The table lists the calculated mean nearest-neighbour distance, formation energy and density of 9 crystals that contain yttrium, obtained with r2SCAN in VASP 6.6.1. The column of mean atomic mass comes from the formula, not from the calculations.

```
crystal     structure  mean nearest-neighbour distance (Å)  mean atomic mass (u)  formation energy (eV/atom)  density (g/cm³)
Y4Pt4Ge3Sn      P-43m                                 2.79                 122.7                      -1.037            9.030
YSc2Ga2N5         R3m                                 2.22                  38.8                      -1.288            5.720
Y2Sc2AlN5        C2/m                                 2.18                  36.5                      -1.830            4.945
KYS2             R-3m                                 2.87                  48.0                      -2.204            3.082
LaY3N4          Pm-3m                                 2.51                  57.7                      -1.844            6.086
YIn4N5           I4/m                                 2.29                  61.8                      -0.375            7.842
YSc2As3        P4/mmm                                 2.76                  67.3                      -1.653            5.061
YSc2TiO6          R32                                 2.01                  32.3                      -3.467            4.373
YClO           P4/nmm                                 2.52                  46.8                      -3.456            4.598
```

KYS2 has the largest mean nearest-neighbour distance in the table (2.87 Å), and YSc2TiO6 has the smallest mean nearest-neighbour distance (2.01 Å). As a tendency, a higher mean atomic mass is found together with a larger mean nearest-neighbour distance. Compared with YIn4N5, KYS2 has the larger mean nearest-neighbour distance (2.87 Å against 2.29 Å), yet its mean atomic mass is lower, at 48.0 u against 61.8 u. With almost equal mean nearest-neighbour distance (2.79 Å vs. 2.76 Å), Y4Pt4Ge3Sn and YSc2As3 still differ clearly in mean atomic mass (122.7 u vs. 67.3 u).